## Crystals that contain oxygen: effective hole mass and minimum direct gap

The data set covers 10 crystals that contain oxygen. For each of them the table gives the effective hole mass and minimum direct gap, calculated with PBE in FLEUR. Before these calculations, the crystal structures were relaxed with r2SCAN.

```
crystal	hole mass (mₑ)	minimum direct gap (eV)
PbTiO3 (cubic perovskite)	0.44	1.6
ZrSO (half-Heusler)	0.56	1.6
TiO2 (fluorite)	0.58	1.8
Y3BiSe2O4 (Amm2)	0.62	2.1
LiNbO2 (P6_3/mmc)	0.66	1.7
HfO2 (fluorite)	0.68	3.8
LaYO3 (R-3c)	0.96	4.3
La2LuAlO6 (C2/m)	1.37	4.0
LuNbO4 (P-4m2)	1.48	2.0
La2AlBiO6 (C2/m)	2.02	3.0
```

Of the crystals in the table, 3 contain lanthanum. Their mean minimum direct gap is 3.8 eV, while the others average 2.1 eV. On the whole, a larger effective hole mass goes with a larger minimum direct gap in this table. LuNbO4 has a larger effective hole mass than HfO2 (1.48 mₑ against 0.68 mₑ), yet its minimum direct gap is smaller (2.0 eV against 3.8 eV). These results do not establish that all of the crystals can be produced. Some of them have so far only been described on paper.